The change in volume per atom, density of states near the Fermi level and distance to the site's neighbours given here for 20 point defects in crystals that contain niobium were obtained by calculation, with PBEsol as the method and VASP as the code.

```
crystal	crystal structure	defect	change in volume (%)	DOS within 0.4 eV of the Fermi level (states/eV per atom)	mean distance to neighbours (Å)
NbCo2	cubic Laves	Ta-doped, cell of 24 atoms	-0.01	1.5	2.78
NbCu2	cubic Laves	Pt-doped, cell of 24 atoms	1.42	1.2	2.50
TaNbRu2	P4/mmm	12.5% W, −0.8% biaxial strain in the (001) plane	0.09	0.8	2.64
Nb4Al2CN	P-3m1	25% Sb	10.31	0.5	2.79
Nb2C	CdI2 type	11.1% N	-0.29	0.5	2.17
NbC	I4/mmm	25% S, +1.6% biaxial strain in the (001) plane	10.49	0.5	2.46
Ti4NbC2N3	R3m	16.7% O	0.47	0.4	2.21
NbO	Pm-3m	Bi-doped, cell of 24 atoms	3.78	0.4	2.30
Nb2N	P-31m	11.1% B	1.31	0.4	2.20
Ti5NbC3N3	Cm	16.7% Se	6.30	0.3	2.42
Nb2MoSi6	C222	12.5% Ta	-0.05	0.3	2.67
Ta4NbC5	R-3m	6.67% B	0.53	0.3	2.24
ZrNbCN	R3m	14.3% B	0.68	0.3	2.27
TaNbCN	R3m	14.3% O	0.48	0.3	2.36
TiNbC2	R-3m	B-doped, cell of 28 atoms	0.67	0.3	2.23
TaNbSi4	P2	8.33% Al	1.02	0.3	2.85
Ta3Nb3B4C2	P-3m1	O-doped, cell of 36 atoms	0.45	0.3	2.37
Hf4NbC5	I4/mmm	20% O	-0.80	0.2	2.32
Nb2VN3	P-6m2	8.33% Ta	0.02	0.2	2.19
Sr2TiNbO6	I4/m	Na-doped, cell of 30 atoms	-1.01	0.2	2.81
```

In this table, density of states near the Fermi level and distance to the site's neighbours show no clear relation to each other.